Here 13 crystals that contain bismuth are listed with volume per atom and density. These values were calculated in VASP 6.6.1 with PBE. No calculation enters the mean atomic mass. It is fixed by the composition.

\begin{tabular}{lrrrr}
\hline
crystal & structure & volume per atom (Å³) & density (g/cm³) & mean atomic mass (u) \\
\hline
CsBi3 & Cu3Au type & 36.10 & 8.74 & 190 \\
Bi2Te & P42\_12 & 40.46 & 7.46 & 182 \\
Bi6O & P4/mmm & 27.61 & 10.91 & 181 \\
BiTe3 & P6\_3/mmc & 33.74 & 7.28 & 148 \\
SiBi2Te5 & Cmcm & 36.63 & 6.14 & 136 \\
B2Bi3 & P6/mmm & 28.90 & 7.45 & 130 \\
Ga4Bi3N & P-43m & 26.83 & 7.12 & 115 \\
InBiO & Pmmm & 28.03 & 6.71 & 113 \\
BiN & WC type & 17.20 & 10.76 & 111 \\
BiTe3O2 & P-4m2 & 25.47 & 6.78 & 104 \\
GaBiSe4 & P6/mmm & 24.58 & 6.70 & 99 \\
BiSbS4 & P-3m1 & 27.56 & 4.61 & 76 \\
Si3Bi & Im-3m & 21.14 & 5.76 & 73 \\
\hline
\end{tabular}

- The volume per atom ranges from 17.20 Å³ for BiN to 40.46 Å³ for Bi2Te.
- A higher mean atomic mass mostly goes with a larger volume per atom. This is a tendency, not a strict rule.
- One exception is BiN. Its mean atomic mass of 111 u exceeds the 76 u of BiSbS4. Its volume per atom, 17.20 Å³, is nevertheless smaller than the 27.56 Å³ of BiSbS4.